**Computed values of minimum direct gap and formation energy for crystals that contain phosphorus**

For 9 crystals that contain phosphorus, the minimum direct gap and formation energy were obtained from PBEsol calculations carried out with ABINIT 10.8.3, and the results are collected in the following table. Mean atomic masses are fixed by the chemical formula and therefore require no calculation.

```
crystal             minimum direct gap (eV)  mean atomic mass (u)  formation energy (eV/atom)
B3AsP2 (Cm)                            1.23                    28                       −0.29
In3AsP2 (Cm)                           0.26                    80                       −0.19
Ga3AsP2 (Cm)                           1.01                    58                       −0.36
ScPO4 (I-4)                            5.37                    23                       −2.89
Al3AsP2 (Cm)                           1.88                    36                       −0.52
AlGaSbP (Pmm2)                         0.34                    62                       −0.24
Al3Ga3Sb2As3P (Cm)                     0.99                    66                       −0.29
KSnP (P6_3mc)                          0.91                    63                       −0.37
Ga4InP5 (I-4)                          1.50                    55                       −0.36
```

Among the crystals in the table, ScPO4 has the largest minimum direct gap, at 5.37 eV, while In3AsP2 has the smallest, at 0.26 eV. A larger minimum direct gap is usually accompanied by a lower mean atomic mass in this table. Not every crystal fits. Al3Ga3Sb2As3P has a larger minimum direct gap than AlGaSbP (0.99 eV against 0.34 eV), but a higher mean atomic mass (66 u against 62 u). Descending one group, as in B3AsP2 1.23 eV, Al3AsP2 1.88 eV, Ga3AsP2 1.01 eV, In3AsP2 0.26 eV, the minimum direct gap neither rises nor falls consistently.